## Calculated defect formation energy, density of states near the Fermi level and maximum shift of a host atom of point defects in crystals that contain gold

I calculated defect formation energy, density of states near the Fermi level and maximum shift of a host atom for 14 point defects in crystals that contain gold with PBEsol, using the unnamed plane-wave code. The results are collected in the table below.

| crystal | crystal structure | defect | defect formation energy (eV) | DOS within 0.4 eV of the Fermi level (states/eV per atom) | max. shift of a host atom (Å) |
|---|---|---|---|---|---|
| In4Au | I4/mmm | Au vacancy, cell of 24 atoms | -0.151 | 0.409 | 0.2 |
| MnAlFeAu | F-43m | Mn vacancy, cell of 31 atoms | 0.875 | 0.656 | 0.1 |
| Tl2Au | I4/mcm | Au vacancy, cell of 23 atoms | 0.286 | 0.441 | 0.1 |
| Sr2AlGa3Au4 | P-4m2 | Ga vacancy (5-fold site), cell of 29 atoms | 1.360 | 0.454 | 0.3 |
| AuPd2Te6 | P-31m | Pd-on-Te antisite, cell of 27 atoms | 0.398 | 0.487 | 0.4 |
| AuSn4 | C2/c | N interstitial, cell of 31 atoms | 1.161 | 0.400 | 0.7 |
| CuAu5Sn6 | R-3 | N interstitial, cell of 25 atoms | 1.819 | 0.366 | 0.4 |
| CrAu7 | Fm-3m | Au vacancy (next to 12 Au), cell of 31 atoms | 0.503 | 0.358 | 0.1 |
| Zr2Al3Au | R-3m | Al-on-Au antisite, cell of 48 atoms | 0.530 | 0.685 | 0.0 |
| Na4AuPd3Pb4 | C222 | Na vacancy, cell of 23 atoms | 0.737 | 0.383 | 0.7 |
| LaAu | Cmcm | H interstitial, −0.5% biaxial strain in the (001) plane, cell of 25 atoms | -0.623 | 0.786 | 0.2 |
| RbIn2Au4 | I4/mcm | Au-on-In antisite, cell of 28 atoms | 0.649 | 0.303 | 0.1 |
| CoAuSi2 | Pmn2_1 | Au vacancy, cell of 31 atoms | 0.045 | 0.369 | 0.5 |
| Mg4Ag3Au | Im-3m | Mg-on-Ag antisite, cell of 64 atoms | 0.515 | 0.285 | 0.1 |

I find the highest density of states near the Fermi level for the H interstitial in LaAu (0.786 states/eV per atom) and the lowest for the Mg-on-Ag antisite in Mg4Ag3Au (0.285 states/eV per atom). In this table, knowing the density of states near the Fermi level of a crystal tells me little about its defect formation energy. All defects are taken as neutral. Their energies refer to atoms exchanged with the pure elements.